**Band gaps of crystals of space group F-43m**

Listed below are 13 crystals of space group F-43m. Their band gaps were calculated in VASP 6.6.1 with r2SCAN. Before these calculations, all structures were relaxed with PBE. Unlike the other columns, mean atomic mass follows directly from the formula.

```
crystal	band gap (eV)	mean atomic mass (u)
KBH4	6.56	8.99
GeCO4	3.79	24.77
Na4WMoO8	4.84	35.70
SrNbCrSnO6	1.64	44.72
CaZrTiPbO6	2.92	48.24
BaSrZrSnO6	4.70	53.09
CaZrSnPbO6	3.70	55.32
SrTiSnPbO6	3.30	55.74
AlCdNiCu	0.00	65.41
Cu2Se	0.00	68.69
InCuIr4O8	0.00	76.80
ZrHfMo4	0.00	108.92
HfPd5	0.00	118.43
```

Crystals that contain copper (3 of them) average 0.00 eV in band gap, against 3.15 eV for the others. Band gap tends to fall as mean atomic mass rises in this table. An exception is CaZrSnPbO6: its mean atomic mass is higher than that of SrNbCrSnO6 (55.32 u against 44.72 u), yet its band gap is larger (3.70 eV against 1.64 eV).